Listed below are 7 crystals that contain selenium with their mean nearest-neighbour distance, minimum optical phonon frequency and maximum zone-centre phonon frequency without LO shift. These are calculated values, obtained with MACE-MPA-0 in MACE 0.3.16.

```json
[
  {"crystal": "BaCaCu2Se4", "structure": "P4/mmm", "mean nearest-neighbour distance (Å)": 2.6647, "min. optical phonon at Γ (cm⁻¹)": 28.74, "max. phonon at Γ, no LO shift (cm⁻¹)": 198.9},
  {"crystal": "Hg2SeS", "structure": "P-4m2", "mean nearest-neighbour distance (Å)": 2.6431, "min. optical phonon at Γ (cm⁻¹)": 16.94, "max. phonon at Γ, no LO shift (cm⁻¹)": 202.5},
  {"crystal": "SrLi2Nb2Se7", "structure": "I4/mmm", "mean nearest-neighbour distance (Å)": 2.6222, "min. optical phonon at Γ (cm⁻¹)": -102.87, "max. phonon at Γ, no LO shift (cm⁻¹)": 301.2},
  {"crystal": "La2TiFeSe6", "structure": "Fm-3m", "mean nearest-neighbour distance (Å)": 2.5945, "min. optical phonon at Γ (cm⁻¹)": -99.04, "max. phonon at Γ, no LO shift (cm⁻¹)": 259.6},
  {"crystal": "CuAgSb2Se4", "structure": "Pmn2_1", "mean nearest-neighbour distance (Å)": 2.5376, "min. optical phonon at Γ (cm⁻¹)": 16.35, "max. phonon at Γ, no LO shift (cm⁻¹)": 204.1},
  {"crystal": "Zn3Cd2Se4S", "structure": "R3m", "mean nearest-neighbour distance (Å)": 2.4884, "min. optical phonon at Γ (cm⁻¹)": 27.55, "max. phonon at Γ, no LO shift (cm⁻¹)": 293.4},
  {"crystal": "Zn7Se3S4", "structure": "R3m", "mean nearest-neighbour distance (Å)": 2.3932, "min. optical phonon at Γ (cm⁻¹)": 32.04, "max. phonon at Γ, no LO shift (cm⁻¹)": 308.8}
]
```

There is a general tendency for the maximum zone-centre phonon frequency without LO shift to be lower where the mean nearest-neighbour distance is larger. For SrLi2Nb2Se7 and CuAgSb2Se4 the tendency is reversed. The mean nearest-neighbour distance is 2.6222 Å for SrLi2Nb2Se7 and 2.5376 Å for CuAgSb2Se4, while the maximum zone-centre phonon frequency without LO shift is 301.2 cm⁻¹ and 204.1 cm⁻¹, so that the maximum zone-centre phonon frequency without LO shift of SrLi2Nb2Se7 is higher despite its larger mean nearest-neighbour distance. The highest maximum zone-centre phonon frequency without LO shift belongs to Zn7Se3S4 (308.8 cm⁻¹), and the lowest maximum zone-centre phonon frequency without LO shift to BaCaCu2Se4 (198.9 cm⁻¹).

In the table of phonon frequencies, a negative value should be read as an imaginary frequency. It indicates that the structure is not stable in this form. Whether each of these crystals can be made is not something these calculations reveal, and a number of them exist only on paper.